We calculated the density of states near the Fermi level, volume per atom and density for 16 crystals that contain phosphorus, using PBE in VASP, and collected the results in the table that follows. We didn't calculate the mean atomic mass. You can read it off the chemical formula.

```
crystal            mean atomic mass (u)  DOS within 0.2 eV of the Fermi level (states/eV per atom)  volume per atom (Å³)  density (g/cm³)
MgSiP2 (R-3m)                     28.58                                                        0.4                 16.75            2.834
Li2FeCoP2 (P-4m2)                 31.77                                                        0.2                 13.12            4.022
Ti2P (P-62m)                      42.24                                                        0.9                 14.79            4.741
NbVPC (R3m)                       46.71                                                        0.6                 12.62            6.145
Fe3Co3AsP2 (Pm)                   53.47                                                        0.7                 11.36            7.814
Ti3P2Se3 (P-62m)                  55.31                                                        0.5                 18.32            5.013
ZrCu2P2 (P-3m1)                   56.05                                                        0.1                 15.62            5.958
ZnRuP2 (R3m)                      57.10                                                        0.7                 19.16            4.948
P2Te2O (P4/nmm)                   66.63                                                        0.3                 21.06            5.254
ZnGeSbP (Pmm2)                    72.69                                                        0.2                 24.85            4.857
TaNb2P3 (I4/mmm)                  76.61                                                        0.8                 16.29            7.809
SrSnP (P-6m2)                     79.10                                                        0.4                 28.50            4.609
WMo4As3P2 (Cm)                    85.44                                                        0.5                 15.66            9.059
ReMoP2 (P-3m1)                    86.03                                                        0.5                 14.44            9.894
ZrHfNiP (Pm)                      89.85                                                        0.7                 16.54            9.023
NiReP (P-62m)                     91.96                                                        0.5                 12.09           12.631
```

Of all the crystals here, the density is highest for NiReP (12.631 g/cm³) and lowest for MgSiP2 (2.834 g/cm³). Looking across the table, a higher density tends to come with a higher mean atomic mass. The tendency does not hold for every pair. NbVPC has the higher density (6.145 g/cm³ against 4.609 g/cm³ for SrSnP), yet its mean atomic mass of 46.71 u is lower than that of SrSnP, at 79.10 u. SrSnP is less dense than NbVPC even though its atoms are heavier, and the reason is that they take up more room, with a volume per atom of 28.50 Å³ against 12.62 Å³. Another exception shows up when you put Fe3Co3AsP2 next to ZnGeSbP. The density of Fe3Co3AsP2 is higher, 7.814 g/cm³ to 4.857 g/cm³, while its mean atomic mass is lower, 53.47 u to 72.69 u. You might expect the heavier atoms of ZnGeSbP to make it the denser of the two, but each atom there occupies 24.85 Å³, compared with 11.36 Å³ in Fe3Co3AsP2, and that is why ZnGeSbP comes out less dense.